## Calculated values: band gaps of crystals of two elements

For 6 crystals of two elements, the band gaps were computed with MN12-SX using VASP, and the results are given in the table. The geometries come from an earlier relaxation with r2SCAN+D3(BJ). The mean atomic mass is not a calculated result but follows directly from the chemical formula.

| crystal | structure | mean atomic mass (u) | band gap (eV) |
|---|---|---|---|
| ZrTe3 | P2_1/m | 118.51 | 0.0 |
| NbS2 | CdI2 type | 52.34 | 0.0 |
| HC | Pbca | 6.51 | 5.2 |
| RuO4 | C2/c | 33.01 | 3.7 |
| RuS4 | C2/c | 45.86 | 0.0 |
| ZrS3 | P2_1/m | 46.85 | 2.2 |

Separating the 3 crystals that contain sulfur from the rest gives mean band gap values of 0.7 eV and 3.0 eV respectively. Across the table, the mean atomic mass is usually lower where the band gap is larger. Against this tendency, the mean atomic mass of ZrS3 is higher than that of RuS4, 46.85 u as opposed to 45.86 u, even though ZrS3 has the larger band gap of the two (2.2 eV as opposed to 0.0 eV).